### Table of distance to the site's neighbours, maximum gap near the Fermi level and maximum atomic spin moment for point defects in crystals that contain lithium

Listed below are 9 point defects in crystals that contain lithium. For each, the distance to the site's neighbours, maximum gap near the Fermi level and maximum atomic spin moment were obtained by calculation with PBEsol in Quantum ESPRESSO 7.5.

| crystal | crystal structure | defect | mean distance to neighbours (Å) | max. gap near the Fermi level (eV) | max. spin moment of an atom (μB) |
|---|---|---|---|---|---|
| LiCSN | P6_3mc | 25% O | 1.217 | 1.47 | 0.153 |
| Li2CrF6 | P4_2/mnm | Fe-doped, cell of 36 atoms | 1.870 | 1.59 | 3.307 |
| Li2MnF5 | C2/c | Pt-doped, cell of 32 atoms | 1.976 | 0.96 | 3.139 |
| LiNbO3 | R3c | Pt-doped, cell of 40 atoms | 1.977 | 1.72 | 0.284 |
| Li3MnO2F2 | Cmmm | Pt-doped, cell of 32 atoms | 1.997 | 0.43 | 3.030 |
| LiF | I4/mmm | 6.25% O, −1.6% biaxial strain in the (001) plane | 2.028 | 7.06 | 0.730 |
| Li2O | antifluorite | Hg-doped, cell of 48 atoms | 2.354 | 2.14 | 0.129 |
| LiCl | R-3m | 12.5% S, +1% biaxial strain in the (111) plane | 2.546 | 4.88 | 0.532 |
| Na3LiI4 | P-43m | Cd-doped, cell of 32 atoms | 3.100 | 2.55 | 0.317 |

The largest distance to the site's neighbours in the table belongs to Cd-doped Na3LiI4, with 3.100 Å, and the smallest to LiCSN with 25% O, with 1.217 Å. Crystals with a larger distance to the site's neighbours tend to have a larger maximum gap near the Fermi level as well. An exception is Pt-doped Li3MnO2F2 compared with Fe-doped Li2CrF6. Although Pt-doped Li3MnO2F2 has the larger distance to the site's neighbours, 1.997 Å against 1.870 Å, its maximum gap near the Fermi level of 0.43 eV is smaller than the 1.59 eV of Fe-doped Li2CrF6. Although the distance to the site's neighbours of Pt-doped Li3MnO2F2 (1.997 Å) is close to that of LiF with 6.25% O (2.028 Å), their maximum gap near the Fermi level differs markedly: 0.43 eV against 7.06 eV.